The following table holds calculated values of the band gaps for 10 crystals that contain tellurium. The calculations were done with PBE in GPAW. Before these calculations, the structures were relaxed with PBEsol. Unlike the other columns, the mean atomic mass follows from the formula and not from the calculations.

\begin{tabular}{lrrr}
\hline
crystal & structure & band gap (eV) & mean atomic mass (u) \\
\hline
Mg3Te2Se & P3m1 & 1.81 & 68 \\
Mg3Cd4Te6Se & Cm & 1.29 & 98 \\
Zn8TeSeS6 & Cm & 0.97 & 58 \\
Cd4TeSe3 & P6\_3mc & 0.64 & 102 \\
Mg3Te2S & Immm & 0.40 & 60 \\
TaNbTe5Se3 & P1 & 0.00 & 115 \\
ZnNiAs2Te2 & Pmn2\_1 & 0.00 & 88 \\
Cd2Hg2Te2SeS & Pmm2 & 0.00 & 124 \\
Sn2Pb3Te3SeS & C2 & 0.00 & 135 \\
Zn2Hg4Te3Se2S & Pm & 0.00 & 125 \\
\hline
\end{tabular}

A tendency can be seen for the band gap to be smaller where the mean atomic mass is higher. Against this tendency, Mg3Cd4Te6Se has a higher mean atomic mass than Mg3Te2S (98 u against 60 u) and still a larger band gap (1.29 eV against 0.40 eV).